Data for crystals of three elements: mean nearest-neighbour distance and density

For 9 crystals of three elements, the mean nearest-neighbour distance and density were calculated with PET-OMAD-S, using UPET. The values are given in the table below. It should be noted that the mean atomic mass is taken from the formula rather than from the calculations.

| crystal | mean nearest-neighbour distance (Å) | mean atomic mass (u) | density (g/cm³) |
|---|---|---|---|
| B3SbN2 (I-4m2) | 1.75 | 30 | 5.264 |
| LiNbO3 (R-3c) | 1.97 | 30 | 4.639 |
| Si3Ge2Sn3 (R3m) | 2.52 | 73 | 4.703 |
| YCdAg2 (Heusler) | 2.97 | 104 | 8.572 |
| WSeO6 (P6/mmm) | 1.84 | 45 | 5.445 |
| TaPbS2 (P6_3/mmc) | 2.57 | 113 | 8.830 |
| TiMo2S4 (C2/m) | 2.40 | 53 | 5.507 |
| Hf3Ti2N5 (R-3m) | 2.18 | 70 | 11.029 |
| AlB5N6 (R3) | 1.59 | 14 | 3.474 |

YCdAg2 is found to have the largest mean nearest-neighbour distance in the table (2.97 Å), while AlB5N6 has the smallest (1.59 Å). Crystals with a larger mean nearest-neighbour distance mostly have a higher mean atomic mass as well. This does not hold for LiNbO3 and WSeO6. The mean nearest-neighbour distance of LiNbO3 is larger (1.97 Å against 1.84 Å), but its mean atomic mass is lower (30 u against 45 u).